For 14 crystals of four elements, we calculated the minimum direct gaps with revPBE, using SIESTA 5.4.2, and the results are collected in the table below. The calculations start from structures that had already been relaxed with PBE. The mean atomic mass in the table is not a calculated result, but follows directly from the chemical formula.

| crystal | structure | minimum direct gap (eV) | mean atomic mass (u) |
|---|---|---|---|
| Sc2Al3GaN6 | P4mm | 0.773 | 27.1 |
| Zn2Al3GaO8 | Cm | 2.408 | 29.2 |
| AlGa6InN8 | P-42m | 1.549 | 42.0 |
| BaHfAl2O6 | R32 | 3.260 | 46.6 |
| LiZr2BiO6 | P4/mmm | 2.462 | 49.4 |
| Sr2HfTiO6 | P4/mmm | 2.493 | 49.8 |
| ZrHf2TiO8 | I-42m | 3.455 | 52.0 |
| LuAl2BiO6 | P4/mmm | 2.995 | 53.4 |
| Ba2TaAlO6 | P4/mmm | 1.374 | 57.9 |
| La2LuScO6 | P3m1 | 3.713 | 59.4 |
| Ba2TaGaO6 | P4/mmm | 1.779 | 62.1 |
| LuYTa2O8 | C2 | 4.247 | 62.8 |
| Ba2Sn3PbO9 | P4/mmm | 1.047 | 65.5 |
| Ba2TaInO6 | P4/mmm | 1.983 | 66.6 |

Across these crystals, knowing the minimum direct gap says little about the mean atomic mass. Along Ba2TaAlO6 1.374 eV, Ba2TaGaO6 1.779 eV, Ba2TaInO6 1.983 eV, a series in which a single element moves down its group, the minimum direct gap increases step by step. The mean minimum direct gap is 3.652 eV among the 3 crystals that contain lutetium and 2.053 eV among the rest. It should be kept in mind that the calculations say nothing about whether each of these crystals can actually be made, and some are known only on paper.